For 16 crystals that contain aluminium I ran revPBE calculations in FLEUR to get the Fermi velocity and density of states near the Fermi level. The values are in the table. The crystal structures had been relaxed with PBE before these calculations. The mean atomic mass is fixed by the formula, so it is not part of the calculated results.

| crystal | structure | mean Fermi velocity (×10⁵ m/s) | DOS within 0.2 eV of the Fermi level (states/eV per atom) | mean atomic mass (u) |
|---|---|---|---|---|
| TaAl | Cmmm | 5.650 | 0.4 | 104.0 |
| LaMgAlAu | F-43m | 6.694 | 0.4 | 96.8 |
| AlMo3 | Immm | 3.700 | 0.8 | 78.7 |
| AlMo2 | fluorite | 3.285 | 1.3 | 73.0 |
| ScAlAg2 | Heusler | 5.991 | 0.4 | 71.9 |
| AlRu | CsCl type | 5.449 | 0.8 | 64.0 |
| AlMo | Cmmm | 6.154 | 0.6 | 61.5 |
| NbAl | Cmmm | 5.161 | 0.5 | 59.9 |
| Al2CuRh | Heusler | 8.375 | 0.4 | 55.1 |
| AlCo2Ni | I4/mmm | 2.265 | 1.2 | 50.9 |
| AlCu | WC type | 8.226 | 0.2 | 45.3 |
| AlCu | P4/mmm | 9.149 | 0.3 | 45.3 |
| AlCo | CsCl type | 3.131 | 0.4 | 43.0 |
| AlNi | CsCl type | 7.153 | 0.4 | 42.8 |
| Al2Ga | Immm | 13.301 | 0.4 | 41.2 |
| TiAl | P4/mmm | 3.667 | 0.9 | 37.4 |

Of all rows, Al2Ga shows the highest Fermi velocity, at 13.301 ×10⁵ m/s. The lowest Fermi velocity belongs to AlCo2Ni, at 2.265 ×10⁵ m/s. As a rough rule, a higher density of states near the Fermi level comes with a lower Fermi velocity in these crystals. One exception is AlRu: its density of states near the Fermi level is higher than that of AlCo (0.8 states/eV per atom against 0.4 states/eV per atom), yet its Fermi velocity is higher (5.449 ×10⁵ m/s against 3.131 ×10⁵ m/s). The 3 crystals that contain copper have a mean Fermi velocity of 8.583 ×10⁵ m/s, the others one of 5.508 ×10⁵ m/s.